For each of 7 point defects in crystals that contain fluorine, the following table gives the maximum gap near the Fermi level and maximum atomic spin moment as calculated with HSEsol in VASP. Prior to computing the properties, each structure was relaxed with PBEsol.

| crystal | crystal structure | defect | max. gap near the Fermi level (eV) | max. spin moment of an atom (μB) |
|---|---|---|---|---|
| CoF2 | P4_2/mnm | F interstitial, cell of 25 atoms | 4.0 | 2.9 |
| CsCdF3 | cubic perovskite | 16.7% O | 2.4 | 0.8 |
| NaPF6 | R-3 | P vacancy, cell of 31 atoms | 5.0 | 0.8 |
| BaIF | P4/nmm | 25% O | 3.8 | 0.6 |
| Cs4IClF2 | P4/m | Te-doped, cell of 32 atoms | 2.6 | 0.5 |
| BaBrF | P4/nmm | 25% Te | 3.7 | 0.5 |
| NaF | rock salt | Zn-doped, cell of 32 atoms | 5.6 | 0.4 |

With 5.6 eV, Zn-doped NaF shows the largest maximum gap near the Fermi level in the table, while the smallest maximum gap near the Fermi level, 2.4 eV, belongs to CsCdF3 with 16.7% O. For these entries, knowing the maximum gap near the Fermi level does not allow the maximum atomic spin moment to be judged in any clear way.